Computed density, elastic constant C11 and Young's modulus of crystals that contain bromine

Below are 10 crystals that contain bromine. Their density, elastic constant C11 and Young's modulus come from calculations with SevenNet-l3i5, run in SevenNet.

| crystal | structure | density (g/cm³) | C11 (GPa) | Young's modulus (GPa) |
|---|---|---|---|---|
| K5Br4Cl | I4/mmm | 2.481 | 22.9 | 18.36 |
| KBrO4 | I4_1/a | 2.874 | 29.5 | 20.70 |
| Cs4NbAlBr12 | R-3m | 3.692 | 13.1 | 7.93 |
| KPbBr3 | cubic perovskite | 3.797 | 44.2 | 18.77 |
| Cs2TiI3Br3 | R3m | 4.101 | 10.9 | 7.92 |
| CsPbBrCl2 | P4/mmm | 4.116 | 44.5 | 21.66 |
| Cs2CuPBr6 | P4/mmm | 4.473 | 55.1 | 34.82 |
| LiCuBr2 | P4/mmm | 4.801 | 59.4 | 30.82 |
| Ti2PBr | P-6m2 | 5.154 | 140.4 | 172.46 |
| MoTeBr | F-43m | 6.441 | 67.4 | 41.96 |

For most crystals here, the density and the elastic constant C11 change in the same direction. A higher density usually comes with a higher elastic constant C11. The tendency does not hold everywhere. Take Cs2TiI3Br3 and KBrO4. The density of Cs2TiI3Br3 is 4.101 g/cm³ and that of KBrO4 is 2.874 g/cm³, so Cs2TiI3Br3 has the higher density. Even so, the elastic constant C11 of Cs2TiI3Br3 is lower than that of KBrO4, 10.9 GPa compared with 29.5 GPa.